For 18 crystals that contain yttrium, maximum atomic spin moments were computed at the PBE level with GPAW, as listed below. Mean atomic mass needs no calculation. The formula fixes it.

| crystal | structure | mean atomic mass (u) | max. spin moment of an atom (μB) |
|---|---|---|---|
| BaYCuAgO5 | P4mm | 53 | 0.2 |
| YTiO3 | P6_3/mmc | 37 | 0.2 |
| YRu3SiSn | P-6m2 | 90 | 0.2 |
| YNi5 | P6/mmm | 64 | 0.4 |
| CeY | R-3m | 115 | 0.6 |
| YScTi2O6 | P3m1 | 33 | 0.8 |
| Y2TiGe2 | P4/mbm | 74 | 0.9 |
| YZr2V | P3m1 | 81 | 1.2 |
| YCo5 | P6/mmm | 64 | 1.6 |
| YMnAs2 | P4/nmm | 73 | 1.9 |
| YMn6Si4Ge2 | P6/mmm | 52 | 1.9 |
| YMn6Si3Ge2Sn | P-6m2 | 59 | 2.0 |
| Sr2YRuO6 | R-3 | 46 | 2.0 |
| YMn6Ge6 | P6/mmm | 66 | 2.0 |
| YMn6SiGe2Sn3 | P-6m2 | 73 | 2.1 |
| Y4MgScFe2 | R-3m | 67 | 2.3 |
| YFeS3 | cubic perovskite | 48 | 2.3 |
| YFeO3 | R-3c | 39 | 3.7 |

Mean maximum atomic spin moment: 2.8 μB for the 3 entries that contain iron, 1.2 μB for the rest. The maximum atomic spin moment and the mean atomic mass do not follow each other in any clear way here.